# Band gap and formation energy across crystals that contain bismuth

This page collects 16 crystals that contain bismuth together with their band gap and formation energy, which we calculated with PBEsol using Quantum ESPRESSO 7.5. While the other values are calculated, the mean atomic mass is read off from the composition given by the formula.

```
crystal             band gap (eV)  formation energy (eV/atom)  mean atomic mass (u)
Li9BiSb2 (Immm)              0.58                      -0.627                    43
Na2NbBiO6 (R3)               1.54                      -1.826                    44
KZr2BiO6 (P4/mmm)            2.06                      -2.586                    53
Sc2GaBiN4 (C2/m)             1.14                      -0.754                    53
BiVO4 (I4_1/a)               2.14                      -2.022                    54
LiSn2BiO6 (R3)               1.94                      -1.587                    55
La3In4BiO12 (Pm)             2.86                      -2.276                    64
LaIn2BiO6 (Pmn2_1)           2.78                      -1.983                    67
KHf2BiO6 (Amm2)              3.53                      -2.742                    70
TaSn2BiO6 (R-3)              1.91                      -1.760                    72
Bi2P2S3 (R-3m)               0.00                       0.020                    82
Al2Ga3Bi2Sb3 (R3m)           0.00                      -0.024                   105
SnBiSbSe4 (I-4m2)            0.00                      -0.261                   109
BiP (WC type)                0.00                       0.240                   120
GaIn3Bi3As (Pmm2)            0.00                       0.030                   140
BiSb (NiAs type)             0.00                       0.077                   165
```

The 8 crystals that contain oxygen have a mean band gap of 2.34 eV, while the others average 0.21 eV. Crystals with a larger band gap mostly have a lower formation energy, although the trend is not strict. LiSn2BiO6 and Na2NbBiO6 break the pattern: LiSn2BiO6 has the larger band gap of the two (1.94 eV versus 1.54 eV), and still its formation energy (-1.587 eV/atom) is higher than that of Na2NbBiO6 (-1.826 eV/atom). The band gaps here come from PBEsol, which usually gives values smaller than measured.